Results on band gaps for crystals of space group Cmmm

This report covers 9 crystals of space group Cmmm. Their band gaps were obtained from LDA calculations carried out in GPAW with local orbitals and are given in the following table. The structures used here were relaxed beforehand with PBE+D3(BJ). The mean atomic mass listed in the table is not a result of the calculations but follows directly from the chemical formula.

| crystal | band gap (eV) | mean atomic mass (u) |
|---|---|---|
| HfBr2F2 | 2.03 | 75.26 |
| LiGaBr4 | 0.80 | 66.05 |
| SnBr2F2 | 0.87 | 63.30 |
| LiScBr4 | 1.82 | 61.92 |
| InAuH4 | 0.00 | 52.64 |
| TiBr2F2 | 0.35 | 49.13 |
| GaAuH4 | 0.00 | 45.12 |
| ScAuH4 | 0.00 | 40.99 |
| AlAuH4 | 0.00 | 38.00 |

The 5 crystals that contain bromine have a mean band gap of 1.17 eV, compared with 0.00 eV for the others. On the whole, mean atomic mass and band gap move in the same direction across the table, although individual crystals depart from this. LiGaBr4 and LiScBr4 form an exception: the higher mean atomic mass belongs to LiGaBr4 (66.05 u, compared with 61.92 u), whereas its band gap (0.80 eV) is smaller than that of LiScBr4 (1.82 eV). It is generally the case that LDA gives band gaps smaller than those measured.